### Drude plasma energy and volume per atom for a set of crystals of space group Pmmn

Listed here are Drude plasma energy and volume per atom for 7 crystals of space group Pmmn. They were obtained from calculations with the unnamed plane-wave code at the r2SCAN level.

```
crystal  Drude plasma energy (eV)  volume per atom (Å³)
OsB2                         4.60                   9.2
OsC2                         4.98                  11.2
CuRh                         5.15                  12.8
CuIr                         5.33                  13.2
CuPt                         5.66                  13.6
AlAg                         6.60                  16.3
AlCu                         6.61                  13.2
```

- In general, the Drude plasma energy is higher where the volume per atom is larger. The relation is a tendency, not a rule.
- CuPt and AlCu do not follow this tendency. CuPt has the larger volume per atom (13.6 Å³ against 13.2 Å³), but its Drude plasma energy (5.66 eV) is lower than that of AlCu (6.61 eV).
- AlAg has the largest volume per atom in this set (16.3 Å³). The smallest value is that of OsB2 (9.2 Å³).